### Computed degree of spin polarisation near the Fermi level, density of states near the Fermi level and volume per atom for crystals that contain cobalt

The table below gives calculated values of the degree of spin polarisation near the Fermi level, density of states near the Fermi level and volume per atom for 9 crystals that contain cobalt. All calculations used PBEsol as implemented in VASP 6.6.1.

```
crystal      structure  degree of spin polarisation (%)  DOS within 0.2 eV of the Fermi level (states/eV per atom)  volume per atom (Å³)
Co2Pd           P4/mmm                               84                                                        1.7                15.266
CoNi2Pt           P2/m                               69                                                        1.3                11.763
FeCo2Sn3          Cmmm                               60                                                        1.0                16.606
Co3Pd3Si2Ge        P-6                               45                                                        0.9                12.535
Fe2Co3Cu3         P4mm                               56                                                        0.8                10.974
InFe2Co4Si        R-3m                               37                                                        0.7                11.723
TiCoCu2           Pmmm                               20                                                        0.6                11.914
Mg2ZnCoO4         P4mm                               87                                                        0.5                 9.386
Na2CoNiO4         C2/m                               99                                                        0.4                 9.510
```

FeCo2Sn3 shows the largest volume per atom in the set, 16.606 Å³, and Mg2ZnCoO4 the smallest, 9.386 Å³. With few exceptions, the density of states near the Fermi level is higher where the volume per atom is larger. One departure from this trend involves Co3Pd3Si2Ge and CoNi2Pt: although the volume per atom of Co3Pd3Si2Ge is larger (12.535 Å³ versus 11.763 Å³), its density of states near the Fermi level, 0.9 states/eV per atom, is lower than that of CoNi2Pt, 1.3 states/eV per atom. CoNi2Pt and TiCoCu2 have nearly the same volume per atom (11.763 Å³ and 11.914 Å³) but clearly different densities of states near the Fermi level (1.3 states/eV per atom and 0.6 states/eV per atom).

Whether each of these crystals can actually be made is not established by such calculations. Some are known only on paper.